For 10 crystals that contain arsenic, the shear modulus, longitudinal speed of sound and mean nearest-neighbour distance are given in the following table. The values were obtained from calculations with r2SCAN in VASP.

| crystal | structure | shear modulus (GPa) | longitudinal speed of sound (km/s) | mean nearest-neighbour distance (Å) |
|---|---|---|---|---|
| InBAsN | P3m1 | 69.7 | 6.0 | 1.85 |
| Be6BiAsP2 | Fmm2 | 60.0 | 6.1 | 2.27 |
| RuAsP | Pmn2_1 | 133.6 | 7.0 | 2.35 |
| Al2AsP | R3m | 48.4 | 6.9 | 2.39 |
| Be2SiSnSb3As | P1 | 41.3 | 4.8 | 2.40 |
| GaAs | wurtzite | 46.7 | 5.1 | 2.45 |
| Ga4SbAs3 | Pmm2 | 43.9 | 4.8 | 2.48 |
| AlGa3SbAs3 | R3m | 42.5 | 5.0 | 2.49 |
| Al3Sb2As | Imm2 | 36.0 | 5.2 | 2.54 |
| TlAs | zinc blende | 21.6 | 3.1 | 2.71 |

As a rule, crystals with a larger mean nearest-neighbour distance are seen to have a lower shear modulus, although there are exceptions. An exception to this tendency is formed by Ga4SbAs3 and Be2SiSnSb3As. The mean nearest-neighbour distance of Ga4SbAs3 is larger (2.48 Å against 2.40 Å), yet its shear modulus (43.9 GPa) is higher than that of Be2SiSnSb3As (41.3 GPa). Of all crystals in the table, TlAs has the largest mean nearest-neighbour distance, 2.71 Å, while InBAsN has the smallest mean nearest-neighbour distance, 1.85 Å.